## Results for point defects in crystals that contain aluminium: outward shift of the neighbours and maximum shift of a host atom

This entry records outward shift of the neighbours and maximum shift of a host atom of 7 point defects in crystals that contain aluminium. The values were calculated with EAM, using LAMMPS 22 Jul 2025.

| crystal | crystal structure | defect | mean outward shift of neighbours (Å) | max. shift of a host atom (Å) |
|---|---|---|---|---|
| Al5Ni3 | C2/m | Ni vacancy (site 1 of 2), cell of 31 atoms | 0.002 | 0.069 |
| Al6Ag | C2/m | Ag vacancy, cell of 27 atoms | −0.079 | 0.104 |
| AlCu3 | Cu3Au type | Cu-on-Al antisite, cell of 32 atoms | −0.016 | 0.018 |
| Al4Ni3 | C2/m | Ni vacancy (8-fold site), cell of 34 atoms | −0.092 | 0.186 |
| AlAg | P4/mmm | Ag-on-Al antisite (next to 12 Al), cell of 24 atoms | 0.005 | 0.009 |
| TiTaAl6 | P4/mmm | Al-on-Ta antisite, cell of 32 atoms | 0.002 | 0.029 |
| Al4Cu | Immm | Cu vacancy, cell of 34 atoms | −0.009 | 0.032 |

- At the top of the range in outward shift of the neighbours stood the Ag-on-Al antisite in AlAg with 0.005 Å, and at the bottom the Ni vacancy in Al4Ni3 with −0.092 Å.
- Where the outward shift of the neighbours was larger, the maximum shift of a host atom was mostly smaller.
- The Ni vacancy in Al5Ni3 and the Cu-on-Al antisite in AlCu3 did not fit the tendency. The Ni vacancy in Al5Ni3 had the larger outward shift of the neighbours, 0.002 Å against −0.016 Å, and still the larger maximum shift of a host atom, 0.069 Å against 0.018 Å.